Calculated values (PBEsol, GPAW 26.7.0) of the mean nearest-neighbour distance, surface energy and minimum direct gap for 14 films with (11-20) faces follow.

| crystal | crystal structure | film | mean nearest-neighbour distance (Å) | surface energy (J/m²) | minimum direct gap (eV) |
|---|---|---|---|---|---|
| ZnS(11-20) | wurtzite | 3.8 Å | 2.2382 | 0.41 | 3.1 |
| LiAlS2(11-20) | R3m | 9.4 Å | 2.2283 | 0.38 | 2.3 |
| CaBe2As2(11-20) | P-3m1 | 3.9 Å | 2.3476 | 0.70 | 2.2 |
| AlInP2(11-20) | P3m1 | 4.0 Å | 2.3527 | 0.64 | 2.1 |
| Cd2HgSeS2(11-20) | P3m1 | 4.2 Å | 2.4716 | 0.28 | 1.7 |
| AlInO3(11-20) | R3c | 5.2 Å | 1.9156 | 1.30 | 1.7 |
| CdSe(11-20) | wurtzite | 8.6 Å | 2.5791 | 0.30 | 1.6 |
| Al2AsP(11-20) | P3m1 | 11.8 Å | 2.3711 | 0.79 | 1.6 |
| Ga3SbAs2(11-20) | P3m1 | 8.2 Å | 2.4836 | 0.58 | 1.0 |
| NbCuO3(11-20) | R-3c | 7.7 Å | 1.8712 | 0.92 | 1.0 |
| HgTe(11-20) | wurtzite | 9.2 Å | 2.7636 | 0.15 | 0.9 |
| AlBP2(11-20) | R3m | 8.8 Å | 2.0436 | 0.79 | 0.8 |
| Al2PN(11-20) | R3m | 5.2 Å | 1.9742 | 0.89 | 0.8 |
| InCuSeS(11-20) | P3m1 | 6.0 Å | 2.3729 | 0.35 | 0.7 |

As a rule, a larger mean nearest-neighbour distance goes with a lower surface energy, though not in every case. Al2AsP(11-20) goes against this: its mean nearest-neighbour distance is larger than that of LiAlS2(11-20) (2.3711 Å against 2.2283 Å), yet its surface energy is higher (0.79 J/m² against 0.38 J/m²).